Calculations with LDA, carried out in SIESTA 5.4.2, provided the mean nearest-neighbour distance, density of states near the Fermi level and work function of the 10 films that contain aluminium given in the table.

```
crystal           crystal structure                     film  mean nearest-neighbour distance (Å)  DOS within 0.2 eV of the Fermi level (states/eV per atom)  work function (eV)
Al3Ir(11-20)               P6_3/mmc                    6.4 Å                               2.4696                                                      0.336                4.53
AlPt(110)                 CsCl type                   13.0 Å                               2.5846                                                      0.347                4.82
Al2PtRh(110)                 P4/mmm                   11.0 Å                               2.5204                                                      0.348                4.86
Li5Al9In6(100)                    –  10 Å, In at the surface                               2.8082                                                      0.370                4.11
Mg2Al3CdCu2(001)                  –  14 Å, Cd at the surface                               2.5400                                                      0.387                3.97
AlNi(110)                 CsCl type                   12.1 Å                               2.4204                                                      0.425                4.80
Al7Pt2Rh2(001)                    –   9 Å, Pt at the surface                               2.4002                                                      0.450                4.72
Al2Ni(001)                     Immm                    8.0 Å                               2.5189                                                      0.505                4.07
TiAlRh2(110)                      –   8 Å, Ti at the surface                               2.5439                                                      0.779                4.51
Zr2AlNi(001)                      –   8 Å, Al at the surface                               2.5463                                                      0.921                4.19
```

The largest mean nearest-neighbour distance in the table is found for Li5Al9In6(100), at 2.8082 Å, and the smallest for Al7Pt2Rh2(001), at 2.4002 Å. A systematic dependence of the work function on the mean nearest-neighbour distance cannot be identified from these data.